### Computed gap between filled and empty levels, outward shift of the neighbours, maximum shift of a host atom and defect formation energy of point defects in crystals that contain sulfur

VASP 6.6.1 was used to compute the gap between filled and empty levels, outward shift of the neighbours, maximum shift of a host atom and defect formation energy of 6 point defects in crystals that contain sulfur with r2SCAN. The table collects the results.

\begin{tabular}{lrrrrrr}
\hline
crystal & crystal structure & defect & gap between filled and empty levels (eV) & mean outward shift of neighbours (Å) & max. shift of a host atom (Å) & defect formation energy (eV) \\
\hline
ZnHgS2 & R3m & Zn-on-Hg antisite, cell of 28 atoms & 0.939 & -0.19 & 0.222 & -1.691 \\
Cd2SeS & R3m & S-on-Se antisite (site 2 of 2), cell of 32 atoms & 1.110 & -0.08 & 0.091 & -0.100 \\
Sn4Se3S5 & R3m & Se-on-S antisite (site 1 of 3), cell of 24 atoms & 0.909 & 0.01 & 0.029 & 0.138 \\
AgGaS2 & I-42d & Ag vacancy, cell of 31 atoms & 0.000 & -0.13 & 0.140 & 1.192 \\
FeS2 & Pnnm & Fe vacancy, cell of 23 atoms & 0.000 & 0.06 & 0.085 & 2.879 \\
NaYS2 & R-3m & Y vacancy, cell of 27 atoms & 0.000 & 0.06 & 0.103 & 10.704 \\
\hline
\end{tabular}

As a rule, the defect formation energy goes down as the gap between filled and empty levels goes up. It is a tendency, not a law. The tendency does not hold for the S-on-Se antisite in Cd2SeS and the Zn-on-Hg antisite in ZnHgS2. With 1.110 eV against 0.939 eV, the S-on-Se antisite in Cd2SeS has the larger gap between filled and empty levels, but with -0.100 eV against -1.691 eV, its defect formation energy is higher.

These are neutral defects. The energies count atoms as coming from, or going to, the pure elements.